The table lists the calculated band gap, volume per atom, formation energy and density of states near the Fermi level of 8 crystals of space group C2 that contain tin. All values were obtained with r2SCAN in the unnamed plane-wave code.

```json
[
  {"crystal": "Ag5Sn", "band gap (eV)": 0.00, "volume per atom (Å³)": 18.24, "formation energy (eV/atom)": 0.014, "DOS within 0.2 eV of the Fermi level (states/eV per atom)": 0.28},
  {"crystal": "Cu4AgSn", "band gap (eV)": 0.00, "volume per atom (Å³)": 14.16, "formation energy (eV/atom)": 0.088, "DOS within 0.2 eV of the Fermi level (states/eV per atom)": 0.27},
  {"crystal": "Au5Sn", "band gap (eV)": 0.00, "volume per atom (Å³)": 18.39, "formation energy (eV/atom)": -0.013, "DOS within 0.2 eV of the Fermi level (states/eV per atom)": 0.27},
  {"crystal": "Cu5Sn", "band gap (eV)": 0.00, "volume per atom (Å³)": 13.14, "formation energy (eV/atom)": 0.049, "DOS within 0.2 eV of the Fermi level (states/eV per atom)": 0.28},
  {"crystal": "NiCu4Sn", "band gap (eV)": 0.00, "volume per atom (Å³)": 12.85, "formation energy (eV/atom)": 0.041, "DOS within 0.2 eV of the Fermi level (states/eV per atom)": 0.38},
  {"crystal": "Cu4AuSn", "band gap (eV)": 0.00, "volume per atom (Å³)": 14.21, "formation energy (eV/atom)": 0.020, "DOS within 0.2 eV of the Fermi level (states/eV per atom)": 0.26},
  {"crystal": "Cu4PdSn", "band gap (eV)": 0.00, "volume per atom (Å³)": 13.68, "formation energy (eV/atom)": -0.074, "DOS within 0.2 eV of the Fermi level (states/eV per atom)": 0.30},
  {"crystal": "Si3Sn", "band gap (eV)": 0.00, "volume per atom (Å³)": 21.26, "formation energy (eV/atom)": 0.281, "DOS within 0.2 eV of the Fermi level (states/eV per atom)": 0.12}
]
```

Of the crystals listed, Si3Sn has the largest volume per atom (21.26 Å³) and NiCu4Sn the smallest volume per atom (12.85 Å³). The volumes per atom and densities of states near the Fermi level in the table are broadly anticorrelated: crystals with a larger volume per atom mostly show a lower density of states near the Fermi level. One deviation from the trend is found when Ag5Sn is compared with Cu4AgSn: with a larger volume per atom (18.24 Å³ against 14.16 Å³), Ag5Sn nevertheless has a density of states near the Fermi level that is higher (0.28 states/eV per atom against 0.27 states/eV per atom). Along the series Cu5Sn 13.14 Å³, Ag5Sn 18.24 Å³, Au5Sn 18.39 Å³, in which one element is replaced by the one below it in the same group, the volume per atom increases at each step.